Calculated densities of states near the Fermi level of crystals that contain scandium

The table collects the calculated densities of states near the Fermi level of 16 crystals that contain scandium, obtained with PBEsol as implemented in FLEUR. Prior to these calculations, the structures were relaxed with PBE. The mean atomic mass listed in the table is obtained from the formula alone, not from the calculations.

```
crystal     structure  mean atomic mass (u)  DOS within 0.2 eV of the Fermi level (states/eV per atom)
Sc3Al        P6_3/mmc                    40                                                      1.558
Sc2C        CdI2 type                    34                                                      0.909
Sc2Ge2B        I4/mmm                    49                                                      0.571
ScS         rock salt                    39                                                      0.538
ScAu3        P6_3/mmc                   159                                                      0.519
Li2ScNbRh4       R-3m                    70                                                      0.496
ScVSi2S2         P4mm                    36                                                      0.475
Sc2CN          P4/mmm                    29                                                      0.441
ScNbIr6B        F-43m                   145                                                      0.396
ScTi3N4         Pm-3m                    31                                                      0.384
ScTaGe4          F222                    86                                                      0.354
ScTiN2           Pmmn                    30                                                      0.305
ScNbSi2        Pmc2_1                    49                                                      0.267
Sc2AlAs3        P-6m2                    57                                                      0.198
ScSb        rock salt                    83                                                      0.186
ScAs        rock salt                    60                                                      0.138
```

The density of states near the Fermi level is highest for Sc3Al (1.558 states/eV per atom) and lowest for ScAs (0.138 states/eV per atom). A clear correlation between mean atomic mass and density of states near the Fermi level is not found in the present data.